**Crystals that contain aluminium: band gap, effective hole mass and effective electron mass**

Listed below are 7 crystals that contain aluminium, each with its band gap, effective hole mass and effective electron mass, all calculated with PW91 as implemented in FLEUR MaX-R8.1. The crystal structures had been relaxed beforehand with PBEsol.

<table>
<tr><th>crystal</th><th>structure</th><th>band gap (eV)</th><th>hole mass (mₑ)</th><th>electron mass (mₑ)</th></tr>
<tr><td>InAlSb2</td><td>P3m1</td><td>0.414</td><td>0.09</td><td>0.040</td></tr>
<tr><td>Al2GaBN4</td><td>Pm</td><td>3.738</td><td>0.69</td><td>0.347</td></tr>
<tr><td>AlBiO3</td><td>R3c</td><td>2.948</td><td>1.56</td><td>0.415</td></tr>
<tr><td>InAlN2</td><td>P-4m2</td><td>1.180</td><td>0.36</td><td>0.161</td></tr>
<tr><td>Al2InSbP2</td><td>P3m1</td><td>0.532</td><td>0.22</td><td>0.116</td></tr>
<tr><td>LuAl2BiO6</td><td>Fm-3m</td><td>2.510</td><td>0.90</td><td>0.251</td></tr>
<tr><td>AlBN2</td><td>P3m1</td><td>4.247</td><td>0.84</td><td>0.505</td></tr>
</table>

Crystals with a larger band gap tend, on the whole, to have a larger effective electron mass as well. Al2GaBN4 departs from this trend. Its band gap is larger than that of AlBiO3 (3.738 eV against 2.948 eV), yet its effective electron mass is smaller (0.347 mₑ against 0.415 mₑ).